Below are 8 crystals of three elements, each with its static permittivity, maximum zone-centre phonon frequency without LO shift and birefringence as calculated with LDA in Quantum ESPRESSO.

```
crystal                    static relative permittivity  max. phonon at Γ, no LO shift (cm⁻¹)  birefringence, extraordinary less ordinary index
GaAlN2 (P3m1)                                         9                                   717                                            0.0356
BaHI (P4/nmm)                                         9                                   818                                            0.0112
AlBN2 (P-4m2)                                        10                                   952                                            0.0071
BaZrO3 (cubic perovskite)                            60                                   524                                            0.0000
SiSn3C4 (P-43m)                                      13                                   707                                            0.0000
TiPtGe (half-Heusler)                                24                                   254                                            0.0000
LiHO (P4/nmm)                                        10                                  3797                                           −0.0361
LiAlO2 (R-3m)                                        11                                   728                                           −0.0528
```

Crystals with a higher static permittivity mostly have a lower maximum zone-centre phonon frequency without LO shift. AlBN2 and GaAlN2 go against this. AlBN2 has the higher static permittivity, 10 to 9, while its maximum zone-centre phonon frequency without LO shift of 952 cm⁻¹ is higher than the 717 cm⁻¹ of GaAlN2.